Below are 17 crystals of three elements. Their minimum direct gap and volume per atom were computed at the BEEF-vdW level with VASP 6.6.1. One column is not a calculated result. The mean atomic mass follows from the formula of each crystal.

| crystal | minimum direct gap (eV) | mean atomic mass (u) | volume per atom (Å³) |
|---|---|---|---|
| ScAuTe2 (R-3m) | 0.8 | 124 | 34.0 |
| ScAuSe2 (R-3m) | 1.4 | 100 | 27.2 |
| ZnCd5Se6 (P3m1) | 0.5 | 92 | 29.5 |
| Al3InSb4 (Amm2) | 0.6 | 85 | 32.1 |
| CuBiS2 (I-42d) | 0.6 | 84 | 25.4 |
| Sb2SeO2 (I4/mmm) | 1.2 | 71 | 17.7 |
| Hf2GeN4 (I-42d) | 1.8 | 69 | 13.0 |
| ZnCd5S6 (P3m1) | 1.1 | 68 | 25.6 |
| MgCd5S6 (Cm) | 1.4 | 65 | 26.0 |
| LuNbO4 (I4_1/a) | 3.8 | 55 | 12.4 |
| KTaO3 (cubic perovskite) | 2.8 | 54 | 13.2 |
| KTaO3 (Cmmm) | 2.9 | 54 | 13.9 |
| CdSiP2 (I-42d) | 1.6 | 51 | 21.8 |
| AlAgS2 (I-42d) | 2.1 | 50 | 22.0 |
| GaCuS2 (I-42d) | 0.7 | 49 | 19.5 |
| HfSiO4 (I4_1/amd) | 5.7 | 45 | 11.0 |
| Al3InN4 (Amm2) | 1.9 | 31 | 12.0 |

Look at the column for the minimum direct gap. Its largest entry, 5.7 eV, is that of HfSiO4. Its smallest entry, 0.5 eV, is that of ZnCd5Se6. Compare any two crystals in the table. In most cases, the one with the larger minimum direct gap has the smaller volume per atom. An example against the trend is ScAuSe2 compared with GaCuS2. With 1.4 eV against 0.7 eV, ScAuSe2 has the larger minimum direct gap. Its volume per atom, however, is larger: 27.2 Å³ against 19.5 Å³. Likewise, KTaO3 (Cmmm) does not follow the tendency when set beside Al3InN4. Its minimum direct gap of 2.9 eV is larger than the 1.9 eV of Al3InN4. Its volume per atom of 13.9 Å³ is nevertheless larger than the 12.0 Å³ of Al3InN4. Split the table into two groups. The 5 crystals that contain oxygen have a mean minimum direct gap of 3.3 eV. The others have a mean of 1.2 eV.